Table of minimum direct gap and formation energy for crystals of three elements

Below are PBE+D3(BJ) values of minimum direct gap and formation energy for 14 crystals of three elements, all calculated with GPAW.

| crystal | structure | minimum direct gap (eV) | formation energy (eV/atom) |
|---|---|---|---|
| CdSiAs2 | I-42d | 0.636 | −0.074 |
| As2Se2S | Cm | 0.842 | −0.157 |
| Sb4Se5S | Pmn2_1 | 0.840 | −0.284 |
| Al2GaAs3 | I-4m2 | 1.294 | −0.376 |
| SbSeI | Pnma | 1.366 | −0.484 |
| TiSn4S10 | P-3m1 | 0.595 | −0.708 |
| ZnHgI4 | P-4m2 | 1.585 | −0.721 |
| Mo4Se7S | P3m1 | 0.989 | −0.722 |
| CdSnO2 | P4/nmm | 1.310 | −1.036 |
| Hf3TeS5 | R3 | 1.129 | −1.542 |
| Zr2Hf3S10 | C2/m | 0.913 | −1.698 |
| LaAlO3 | R3m | 1.529 | −2.399 |
| TiSnF8 | Cmmm | 3.674 | −2.828 |
| LaLuO3 | P3m1 | 4.441 | −3.450 |

The minimum direct gap is usually smaller where the formation energy is higher. Compared with Zr2Hf3S10, SbSeI has a higher formation energy (−0.484 eV/atom versus −1.698 eV/atom) and yet a larger minimum direct gap (1.366 eV versus 0.913 eV). For the 3 crystals that contain oxygen, the mean minimum direct gap comes to 2.427 eV. The other crystals average 1.260 eV.